**Longitudinal speed of sound, mean nearest-neighbour distance, formation energy and bulk modulus for crystals that contain indium**

This page gathers longitudinal speed of sound, mean nearest-neighbour distance, formation energy and bulk modulus for 8 crystals that contain indium. None of these numbers are measured. They come from PET-OMat-S+D3(BJ) calculations run in UPET 0.3.1.

| crystal | structure | longitudinal speed of sound (km/s) | mean nearest-neighbour distance (Å) | formation energy (eV/atom) | bulk modulus (GPa) |
|---|---|---|---|---|---|
| AlGaInN3 | C2/m | 7.1 | 2.1050 | −0.39 | 193 |
| LaSc6InN8 | C2/m | 7.9 | 2.2204 | −1.65 | 179 |
| In3BN4 | Cmc2_1 | 6.0 | 1.8550 | −0.07 | 150 |
| AlGaInP3 | Cm | 5.8 | 2.3866 | −0.37 | 77 |
| Ga2InP3 | P3m1 | 5.4 | 2.3835 | −0.30 | 74 |
| AlIn3Sb2P2 | Amm2 | 4.2 | 2.5622 | −0.10 | 54 |
| Al3GaIn2Sb6 | C2 | 4.0 | 2.6881 | −0.04 | 47 |
| Ga2InSb3 | C222 | 3.7 | 2.6911 | −0.06 | 46 |

Among these crystals, LaSc6InN8 has the highest longitudinal speed of sound (7.9 km/s) and Ga2InSb3 the lowest (3.7 km/s). Crystals with a higher bulk modulus tend to have a higher longitudinal speed of sound as well, though not in every case. Compare AlGaInN3 with LaSc6InN8: AlGaInN3 has a higher bulk modulus (193 GPa versus 179 GPa), and still its longitudinal speed of sound of 7.1 km/s is lower than the 7.9 km/s of LaSc6InN8. The 3 crystals that contain antimony have a mean longitudinal speed of sound of 4.0 km/s. For the others the mean is 6.4 km/s.